Table of maximum zone-centre phonon frequency without LO shift, minimum optical phonon frequency and volume per atom for crystals of space group Cmcm

The table covers 8 crystals of space group Cmcm. Their maximum zone-centre phonon frequency without LO shift, minimum optical phonon frequency and volume per atom were obtained from calculations with rVV10 in the unnamed code.

| crystal | max. phonon at Γ, no LO shift (cm⁻¹) | min. optical phonon at Γ (cm⁻¹) | volume per atom (Å³) |
|---|---|---|---|
| LiC2N3 | 2281.2 | 41 | 11.194 |
| AgCNO | 2091.5 | 25 | 15.305 |
| CuC2N3 | 2323.0 | 11 | 13.417 |
| TiS5 | 518.0 | -189 | 20.909 |
| AgC2N3 | 2323.0 | 12 | 14.142 |
| CoPbH3 | 2396.8 | -59 | 11.726 |
| SnSe | 155.0 | -55 | 28.204 |
| TaSe5 | 282.1 | 22 | 25.704 |

The volume per atom ranges from 11.194 Å³ for LiC2N3 to 28.204 Å³ for SnSe. Volume per atom and maximum zone-centre phonon frequency without LO shift mostly move in opposite directions in this set. CuC2N3 has a larger volume per atom than LiC2N3, 13.417 Å³ against 11.194 Å³, but a higher maximum zone-centre phonon frequency without LO shift, 2323.0 cm⁻¹ against 2281.2 cm⁻¹. This runs against the trend. Averaged over the 4 crystals that contain carbon, the volume per atom is 13.514 Å³, against 21.636 Å³ for the rest. The table reports imaginary phonon frequencies as negative values. Any such value means that the structure is not stable in this form.